The table below lists the change in volume per atom, distance to the site's neighbours and gap between filled and empty levels of 12 point defects in crystals that contain lutetium, all calculated with r2SCAN in the unnamed plane-wave code.

```json
[
  {"crystal": "NaLuS2", "crystal structure": "R-3m", "defect": "K-doped, cell of 28 atoms", "change in volume (%)": 2.52, "mean distance to neighbours (Å)": 2.99, "gap between filled and empty levels (eV)": 2.7},
  {"crystal": "Lu4S5O", "crystal structure": "C2", "defect": "20% As", "change in volume (%)": 2.65, "mean distance to neighbours (Å)": 2.87, "gap between filled and empty levels (eV)": 0.4},
  {"crystal": "LuTlSe2", "crystal structure": "R-3m", "defect": "7.14% P", "change in volume (%)": -1.36, "mean distance to neighbours (Å)": 2.76, "gap between filled and empty levels (eV)": 0.0},
  {"crystal": "LuYGa2O6", "crystal structure": "Imm2", "defect": "8.33% Cl", "change in volume (%)": 11.44, "mean distance to neighbours (Å)": 2.50, "gap between filled and empty levels (eV)": 0.0},
  {"crystal": "LaLuY2O6", "crystal structure": "P3m1", "defect": "Mg-doped, cell of 40 atoms", "change in volume (%)": -0.27, "mean distance to neighbours (Å)": 2.43, "gap between filled and empty levels (eV)": 0.0},
  {"crystal": "LaLuF6", "crystal structure": "P2/m", "defect": "In-doped, cell of 32 atoms", "change in volume (%)": -3.20, "mean distance to neighbours (Å)": 2.31, "gap between filled and empty levels (eV)": 6.1},
  {"crystal": "LuVO4", "crystal structure": "I4_1/a", "defect": "3.12% Se", "change in volume (%)": 3.28, "mean distance to neighbours (Å)": 2.22, "gap between filled and empty levels (eV)": 1.5},
  {"crystal": "Lu3GaO6", "crystal structure": "R-3", "defect": "Cd-doped, cell of 40 atoms", "change in volume (%)": 2.40, "mean distance to neighbours (Å)": 2.20, "gap between filled and empty levels (eV)": 0.0},
  {"crystal": "LuGaO3", "crystal structure": "P6_3cm", "defect": "Ti-doped, cell of 30 atoms", "change in volume (%)": -2.07, "mean distance to neighbours (Å)": 2.17, "gap between filled and empty levels (eV)": 0.0},
  {"crystal": "LuScSi2O7", "crystal structure": "C2", "defect": "Cl-doped, cell of 33 atoms", "change in volume (%)": 5.24, "mean distance to neighbours (Å)": 2.09, "gap between filled and empty levels (eV)": 0.1},
  {"crystal": "LuYTa2O8", "crystal structure": "C2", "defect": "6.25% N", "change in volume (%)": 0.73, "mean distance to neighbours (Å)": 1.99, "gap between filled and empty levels (eV)": 1.2},
  {"crystal": "LuAsO4", "crystal structure": "I4_1/amd", "defect": "Mo-doped, cell of 48 atoms", "change in volume (%)": 1.13, "mean distance to neighbours (Å)": 1.82, "gap between filled and empty levels (eV)": 0.5}
]
```

We looked for a connection between the gap between filled and empty levels and the distance to the site's neighbours in these data, but there is no clear one. The mean gap between filled and empty levels is 0.4 eV among the 9 crystals that contain oxygen, compared with 2.9 eV among the rest.